Computed maximum shift of a host atom and outward shift of the neighbours for a set of point defects in crystals that contain chlorine

The table below lists the maximum shift of a host atom and outward shift of the neighbours of 14 point defects in crystals that contain chlorine, calculated with MACE-MPA-0 in MACE.

| crystal | crystal structure | defect | max. shift of a host atom (Å) | mean outward shift of neighbours (Å) |
|---|---|---|---|---|
| Li5PCl2 | P2/m | Li vacancy (site 1 of 5), cell of 31 atoms | 0.396 | -0.09 |
| MgCdPCl | I2_12_12_1 | P vacancy, cell of 31 atoms | 0.551 | -0.05 |
| BaCl2 | Pnma | Ba vacancy, cell of 23 atoms | 2.155 | -0.02 |
| Cs2Rb2BrCl3 | Pmm2 | Cs vacancy (site 2 of 2), +0.8% biaxial strain in the (100) plane, cell of 31 atoms | 0.232 | -0.02 |
| CsClO4 | F-43m | Cs vacancy, cell of 23 atoms | 0.008 | 0.01 |
| LaCl3 | P6_3/m | La vacancy, cell of 23 atoms | 0.098 | 0.05 |
| YClO | P4/nmm | O vacancy, cell of 23 atoms | 0.086 | 0.08 |
| LuBi2ClO4 | P4/mmm | Bi-on-Lu antisite, cell of 32 atoms | 0.109 | 0.11 |
| Ca3PCl3 | Pm-3m | Ca vacancy, cell of 27 atoms | 0.141 | 0.11 |
| K3BrCl2 | P-6m2 | K vacancy (next to 6 Cl), cell of 23 atoms | 0.324 | 0.21 |
| BaSrCl4 | P4/mmm | Ba vacancy, cell of 23 atoms | 0.270 | 0.26 |
| PbCl2 | fluorite | Pb vacancy, cell of 23 atoms | 0.289 | 0.29 |
| Rb3Mn2Cl7 | I4/mmm | Cl vacancy (site 2 of 3), cell of 23 atoms | 0.322 | 0.32 |
| Y4AsClO4 | P2/m | Y vacancy (site 2 of 2), cell of 29 atoms | 0.685 | 0.34 |

The largest maximum shift of a host atom in the table belongs to the Ba vacancy in BaCl2, with 2.155 Å. At the other end of the range lies the Cs vacancy in CsClO4, with 0.008 Å. The data do not indicate a systematic dependence of the maximum shift of a host atom on the outward shift of the neighbours.